# Computed Fermi velocity and lattice parameter a of crystals with the bcc structure

The table below lists Fermi velocity and lattice parameter a for 9 crystals with the bcc structure. All values were calculated with revPBE in GPAW 26.7.0.

```
crystal,mean Fermi velocity (×10⁵ m/s),a (Å)
Sb,13.9,3.798
Al,15.9,3.250
Pt,6.6,3.174
Nb,5.4,3.321
Ru,3.5,3.063
Ta,5.8,3.336
Fe,3.8,2.859
Co,3.3,2.835
Au,13.6,3.342
```

The trend is positive. Crystals whose Fermi velocity is higher usually show a larger lattice parameter a. Compare Al and Ta. Fermi velocity: 15.9 ×10⁵ m/s and 5.8 ×10⁵ m/s. Lattice parameter a: 3.250 Å and 3.336 Å. So Al has the higher Fermi velocity but the smaller lattice parameter a. The lattice parameter a ranges from 2.835 Å for Co to 3.798 Å for Sb.